Below are 19 films that contain nickel with their density of states near the Fermi level and work function. All values were calculated in SIESTA at the RPBE level. Before these runs the structures were relaxed with a different method, PBE.

| crystal | crystal structure | film | DOS within 0.2 eV of the Fermi level (states/eV per atom) | work function (eV) |
|---|---|---|---|---|
| VNiPt(010) | Imm2 | 5.5 Å | 1.682 | 4.0 |
| InNi3(111) | Cu3Au type | 4.3 Å | 1.314 | 4.3 |
| FeCoNi(100) | Imm2 | 6.2 Å | 1.147 | 3.8 |
| HfNi2Sb(10-10) | P6_3/mmc | 3.7 Å | 1.088 | 3.1 |
| HfCoNiSi2(100) | I-4m2 | 5.6 Å | 0.982 | 4.2 |
| Fe4Ni3(110) | C2/m | 11.8 Å | 0.959 | 4.1 |
| Ni2Cu3(10-11) | R-3m | 8.7 Å | 0.867 | 4.1 |
| Ni2SeS(11-20) | P-6m2 | 5.4 Å | 0.837 | 4.7 |
| Ni2CuSn(100) | Ama2 | 8.6 Å | 0.731 | 4.4 |
| NiPtSi(11-20) | P3m1 | 5.8 Å | 0.653 | 4.6 |
| Ni2SiGe(010) | P2_1/m | 3.4 Å | 0.646 | 4.4 |
| CoNiSiGe(010) | P2_1/m | 4.9 Å | 0.621 | 4.3 |
| NiPtGe2(010) | Pmn2_1 | 5.6 Å | 0.606 | 4.3 |
| NiSi(001) | Pnma | 8.5 Å | 0.523 | 4.3 |
| TiNiSi4(11-20) | R-3m | 3.7 Å | 0.504 | 4.0 |
| YNi2B2C(100) | I4/mmm | 7.1 Å | 0.502 | 3.6 |
| NiPdGe(100) | P4/nmm | 9.1 Å | 0.381 | 4.3 |
| Ni2RuSi6(110) | Immm | 9.5 Å | 0.364 | 4.9 |
| NiO(001) | rock salt | 4.2 Å | 0.347 | 4.0 |

The highest density of states near the Fermi level in the table is that of VNiPt(010) (1.682 states/eV per atom), the lowest that of NiO(001) (0.347 states/eV per atom). In this table the density of states near the Fermi level and the work function show no clear relation.